## Density of states near the Fermi level and work function across films that contain phosphorus

The table lists density of states near the Fermi level and work function for 7 films that contain phosphorus, all computed with WC in SIESTA. Geometries come from an earlier relaxation with PBEsol.

\begin{tabular}{lrrrr}
\hline
crystal & crystal structure & film & DOS within 0.2 eV of the Fermi level (states/eV per atom) & work function (eV) \\
\hline
Fe3NiP2(100) & Pmn2\_1 & 7.0 Å & 0.82 & 4.6 \\
ZrNbP(001) & Pnma & 16.5 Å & 0.51 & 3.6 \\
SrCo2P2(101) & I4/mmm & 10.6 Å & 0.65 & 4.2 \\
Ru2AsP(010) & Pmn2\_1 & 16.9 Å & 0.74 & 4.6 \\
V2PC(11-20) & P6\_3/mmc & 6.1 Å & 0.82 & 4.3 \\
Mo2AsP(100) & Pmn2\_1 & 9.8 Å & 0.63 & 4.3 \\
Nb2AsP(010) & Imm2 & 6.8 Å & 0.65 & 4.5 \\
\hline
\end{tabular}

The work function and the density of states near the Fermi level tend to move together: larger work function, higher density of states near the Fermi level. Ru2AsP(010) breaks the pattern relative to V2PC(11-20), with a larger work function (4.6 eV vs 4.3 eV) but a lower density of states near the Fermi level (0.74 states/eV per atom vs 0.82 states/eV per atom).